# Calculated band gap, static permittivity and volume per atom for crystals that contain oxygen

The table lists 13 crystals that contain oxygen with their band gap, static permittivity and volume per atom. I calculated all values with PBE in Quantum ESPRESSO 7.5. Band gaps calculated with PBE are usually smaller than measured ones. Volumes from PBE are usually slightly larger than measured ones, which makes the densities slightly too low.

```
crystal,band gap (eV),static relative permittivity,volume per atom (Å³)
SnO2 (P3_221),1.88,7.5,18.31
NaInO2 (R-3m),1.92,11.0,12.90
BaTi2PbO6 (I4mm),2.17,36.8,14.24
PbTiO3 (Amm2),2.23,114.4,13.06
CaCrO4 (I4_1/amd),2.28,9.1,14.14
Ba2HfTiO6 (Fm-3m),2.43,117.2,13.94
ZnBe3O4 (Amm2),3.59,8.7,8.63
ZnCO3 (R-3c),3.60,11.1,9.80
ScAl3O6 (P-3m1),4.15,14.9,9.92
MgAl2O4 (R3m),4.38,9.2,9.72
BaNa2MgP2O8 (P-3),5.02,11.2,12.65
SiO2 (C2/c),5.62,4.1,15.50
CO2 (P4_32_12),6.61,7.8,7.82
```

Of all entries, Ba2HfTiO6 shows the highest static permittivity, 117.2. At the other end is SiO2, with 4.1. Sorting by band gap does not bring the static permittivity into any recognisable order. For the 3 entries that contain titanium, the mean static permittivity comes to 89.5. For the others it is 9.5.